Calculations with PBE in VASP were carried out for 14 crystals of three elements, and the resulting transverse speed of sound, formation energy and shear modulus are tabulated below.

| crystal | structure | transverse speed of sound (km/s) | formation energy (eV/atom) | shear modulus (GPa) |
|---|---|---|---|---|
| Mg6SiGe2 | Immm | 4.03 | −0.2344 | 44 |
| Al2SbAs | R3m | 2.92 | −0.2874 | 33 |
| Sn3TeSe2 | P-3m1 | 2.16 | −0.3881 | 28 |
| Cd3HgSe4 | P-43m | 1.55 | −0.5141 | 14 |
| Al3CuPt | P3m1 | 3.14 | −0.6015 | 70 |
| Ti3AuC | Pm-3m | 3.73 | −0.6589 | 111 |
| Rb2WI6 | Fm-3m | 0.91 | −0.7821 | 4 |
| ZnAl2Se4 | spinel | 2.69 | −0.8023 | 34 |
| MgCdS2 | R3m | 2.33 | −1.0217 | 18 |
| AlRuO3 | cubic perovskite | 3.71 | −1.0860 | 79 |
| MnCdO2 | C2/m | 2.47 | −1.1484 | 41 |
| Zr4C3N | Pm-3m | 5.08 | −1.1772 | 173 |
| Li8Se3S | Pm-3m | 3.29 | −1.2897 | 28 |
| HfVO4 | Pc | 3.35 | −2.9089 | 84 |

The shear modulus mostly increases along with the transverse speed of sound. This does not hold for Li8Se3S and MnCdO2. The transverse speed of sound of Li8Se3S is higher, 3.29 km/s against 2.47 km/s, while its shear modulus is lower, 28 GPa against 41 GPa.